Calculated Debye temperature, estimated Vickers hardness, isotopically pure lattice thermal conductivity at 300 K and volume per atom of crystals of four elements

Using the unnamed code, the Debye temperature, estimated Vickers hardness, isotopically pure lattice thermal conductivity at 300 K and volume per atom of 8 crystals of four elements were calculated with PBEsol. The results are tabulated below.

| crystal | elastic Debye temperature (K) | estimated Vickers hardness (GPa) | lattice thermal conductivity at 300 K, single isotopes (W/(m K)) | volume per atom (Å³) |
|---|---|---|---|---|
| B3SbAsP (P3m1) | 644 | 17 | 183.1 | 14.3 |
| Al2Ga4Sb3P3 (P3m1) | 322 | 5 | 13.8 | 24.4 |
| Ga3SbAsP (P3m1) | 317 | 6 | 19.1 | 23.7 |
| AlGa3InAs5 (R3m) | 312 | 6 | 16.9 | 23.8 |
| GaIn4As2P3 (Imm2) | 285 | 5 | 17.5 | 25.3 |
| Ga2InSbAs2 (P3m1) | 259 | 4 | 7.2 | 26.5 |
| AlGa2InSb4 (Amm2) | 239 | 4 | 13.0 | 30.2 |
| AlGa3InSb5 (R3m) | 239 | 4 | 12.0 | 29.9 |

Where the estimated Vickers hardness is higher, the isotopically pure lattice thermal conductivity at 300 K is usually higher too. Not all crystals follow this pattern. For AlGa3InAs5, the estimated Vickers hardness is 6 GPa and thus higher than the 5 GPa of GaIn4As2P3, while the isotopically pure lattice thermal conductivity at 300 K of AlGa3InAs5 (16.9 W/(m K)) is lower than that of GaIn4As2P3 (17.5 W/(m K)). The mean isotopically pure lattice thermal conductivity at 300 K is 13.3 W/(m K) for the 5 crystals that contain indium and 72.0 W/(m K) for all others.